Table of volume per atom and maximum atomic spin moment for crystals of space group P3m1

Listed below are 8 crystals of space group P3m1 with their volume per atom and maximum atomic spin moment. All values were calculated with PBE+D3(BJ) in VASP.

| crystal | volume per atom (Å³) | max. spin moment of an atom (μB) |
|---|---|---|
| VInTe3 | 29.56 | 2.1 |
| Hf3V2Te2Se8 | 22.83 | 1.3 |
| Zr2VTe3Se3 | 24.68 | 1.3 |
| TiAlO3 | 10.70 | 0.8 |
| VWTe2SeS | 20.91 | 0.8 |
| ReMoSe2S2 | 18.14 | 0.5 |
| NbReMo2S8 | 17.50 | 0.4 |
| NbReSe3S | 19.62 | 0.2 |

Where the maximum atomic spin moment is larger, the volume per atom is mostly larger too. An exception is seen with TiAlO3 and NbReSe3S: TiAlO3 has the larger maximum atomic spin moment (0.8 μB against 0.2 μB), yet its volume per atom (10.70 Å³) is smaller than that of NbReSe3S (19.62 Å³). Averaged over the 4 crystals that contain tellurium, the volume per atom comes to 24.49 Å³. The other crystals give a mean of 16.49 Å³. Calculations of this kind do not show whether all of these crystals can be made, and some of them exist only on paper.